Band gap, volume per atom and density of crystals of four elements

We calculated the band gap, volume per atom and density of 12 crystals of four elements with r2SCAN. The runs were done in VASP. The table shows the results. Some of these crystals exist only on paper. Calculations of this kind do not show which ones can be made.

```
crystal             band gap (eV)  volume per atom (Å³)  density (g/cm³)
ZnIn2SnSb4 (Pmm2)           0.000                33.510            5.580
TiTa2NbGe4 (I-4m2)          0.000                17.778            9.261
Cd2GeSnAs4 (I-4)            0.000                26.845            5.535
Al4Co2CuPt (P1)             0.000                12.808            7.851
Ni6Ir2Si7Ge (Pm)            0.000                12.774            8.172
HfTa2NbO8 (Pmmm)            0.000                11.998            8.780
HfTaPd2Si4 (Pm)             0.000                15.865            8.957
TiTaNb4N6 (P3m1)            0.000                10.833            8.743
Ga2In2As3P (Pmm2)           0.496                24.833            5.223
Ga4SbAsP2 (P-42m)           0.625                22.854            4.882
CdSbS2Br (C2/m)             1.846                25.220            4.980
K3ScCl4F2 (I4/mmm)          4.906                36.307            1.564
```

Crystals with a larger volume per atom mostly have a lower density. ZnIn2SnSb4 is an exception. Its volume per atom is larger than that of Ga4SbAsP2 (33.510 Å³ against 22.854 Å³). But its density is higher: 5.580 g/cm³ against 4.882 g/cm³. Density is mean atomic mass divided by volume per atom. ZnIn2SnSb4 has more volume per atom than Ga4SbAsP2. But its mean atomic mass is 112.60 u, against 67.19 u. So ZnIn2SnSb4 is the denser one. The largest value of the volume per atom is 36.307 Å³, for K3ScCl4F2. The smallest is 10.833 Å³, for TiTaNb4N6.